**Maximum atomic spin moment and maximum gap near the Fermi level of point defects in crystals that contain magnesium**

Calculations with AM05, run in SIESTA 5.4.2, supply the maximum atomic spin moment and maximum gap near the Fermi level of the 9 point defects in crystals that contain magnesium in the table. The crystal structures rest on a relaxation with r2SCAN, carried out before the present calculations.

```
crystal	crystal structure	defect	max. spin moment of an atom (μB)	max. gap near the Fermi level (eV)
MgI2	–	Cu-doped, sheet, cell of 36 atoms	0.319	3.2
MgZnSiO4	Cm	B-doped, cell of 28 atoms	0.318	2.6
MgMoO4	P2/c	Ta-doped, cell of 24 atoms	0.192	2.5
MgTe	wurtzite	Mg vacancy, cell of 35 atoms	0.363	2.3
Mg3In2SiO8	Cm	In vacancy (site 1 of 2), cell of 27 atoms	0.632	2.3
MgO	rock salt	Cr-doped, cell of 54 atoms	3.444	2.3
Mg2Zn3S5	R3m	Sb-doped, cell of 40 atoms	0.516	1.3
Mg2ZnO3	P2/m	Au-doped, cell of 48 atoms	0.435	0.9
MgNiO2	R-3m	H interstitial, cell of 29 atoms	1.511	0.3
```

The H interstitial in MgNiO2 has the smallest maximum gap near the Fermi level of the set and Cu-doped MgI2 the largest, with 0.3 eV and 3.2 eV. A larger maximum gap near the Fermi level usually goes with a smaller maximum atomic spin moment, although the trend is not strict. One exception involves Cr-doped MgO and Au-doped Mg2ZnO3. Although Cr-doped MgO has the larger maximum gap near the Fermi level, with 2.3 eV against 0.9 eV, its maximum atomic spin moment of 3.444 μB is larger than that of Au-doped Mg2ZnO3, 0.435 μB.